Table of crystals of space group Pm with density and volume per atom

This table covers 11 crystals of space group Pm. For each crystal it gives the density and volume per atom. The values come from calculations with PBEsol in VASP 6.6.1.

```
crystal,density (g/cm³),volume per atom (Å³)
AlGa3O6,5.49,10.04
Sc4AlInN6,5.11,10.99
Mg2Zn5CdO8,5.18,12.34
Ni6PdIrSi8,7.26,12.51
Hf2TiNiSi4,7.83,15.27
Zr7NiSi8,5.66,16.89
Al3GaAs3P,3.80,22.21
Zr3HfSe8,6.65,22.54
GaIn3As3P,5.33,26.07
GaIn5Sb3AsP2,5.41,29.32
SiGe2Sn4Pb,5.88,30.20
```

Sort the crystals by density. The volume per atom then follows no clear trend. We use a simple relation. Density equals mean atomic mass over volume per atom. In units of u and Å³, a factor of 1.6605 gives g/cm³. Group the crystals by whether they contain nickel. There are 3 that do, with a mean density of 6.92 g/cm³. The others have a mean density of 5.36 g/cm³. A similar density does not mean a similar volume per atom. AlGa3O6 and GaIn5Sb3AsP2 show this. Their densities are 5.49 g/cm³ and 5.41 g/cm³, their volumes per atom 10.04 Å³ and 29.32 Å³.